Data on films that contain germanium: minimum direct gap and electron affinity

Each of the 13 films that contain germanium below appears with its minimum direct gap and electron affinity, computed with PBE in SIESTA 5.4.2. With PBEsol, the crystal structures had been relaxed prior to the calculations reported here.

<table>
<tr><th>crystal</th><th>crystal structure</th><th>film</th><th>minimum direct gap (eV)</th><th>electron affinity (eV)</th></tr>
<tr><td>GeSn2C(11-20)</td><td>R3m</td><td>7.8 Å</td><td>0.32</td><td>3.95</td></tr>
<tr><td>Mg6SiGe2(001)</td><td>Immm</td><td>13.5 Å</td><td>0.55</td><td>3.12</td></tr>
<tr><td>ZrGeO4(100)</td><td>Cmmm</td><td>9.8 Å</td><td>0.56</td><td>6.86</td></tr>
<tr><td>GeTe(11-20)</td><td>R3m</td><td>10.4 Å</td><td>0.66</td><td>4.07</td></tr>
<tr><td>Ge3C(11-20)</td><td>R3m</td><td>3.6 Å</td><td>0.71</td><td>4.03</td></tr>
<tr><td>Si5Ge4C(100)</td><td>Imm2</td><td>3.7 Å</td><td>1.01</td><td>4.21</td></tr>
<tr><td>Si3GeSn2(100)</td><td>Imm2</td><td>6.1 Å, H-capped</td><td>1.16</td><td>3.43</td></tr>
<tr><td>GeSnO4(010)</td><td>P2_1/c</td><td>4.9 Å</td><td>1.28</td><td>6.17</td></tr>
<tr><td>Al2Ga2GeO8(001)</td><td>C2/m</td><td>22.9 Å</td><td>1.46</td><td>5.20</td></tr>
<tr><td>Si3Ge(11-20)</td><td>R3m</td><td>5.8 Å, H-capped</td><td>1.51</td><td>3.27</td></tr>
<tr><td>Al4GeO8(001)</td><td>C2/m</td><td>15.1 Å</td><td>2.00</td><td>4.62</td></tr>
<tr><td>Si2GeSn(11-20)</td><td>R3m</td><td>4.1 Å, H-capped</td><td>2.08</td><td>2.87</td></tr>
<tr><td>SiGeO4(110)</td><td>I4_1md</td><td>8.6 Å</td><td>2.83</td><td>5.52</td></tr>
</table>

Between minimum direct gap and electron affinity, the table shows no evident trend. The 3 crystals that contain carbon have a mean minimum direct gap of 0.68 eV, while the others average 1.41 eV.

The minimum direct gap ranges from 0.32 eV for GeSn2C(11-20) to 2.83 eV for SiGeO4(110). Mg6SiGe2(001) and ZrGeO4(100) have nearly the same minimum direct gap (0.55 eV and 0.56 eV) but clearly different values of electron affinity (3.12 eV and 6.86 eV).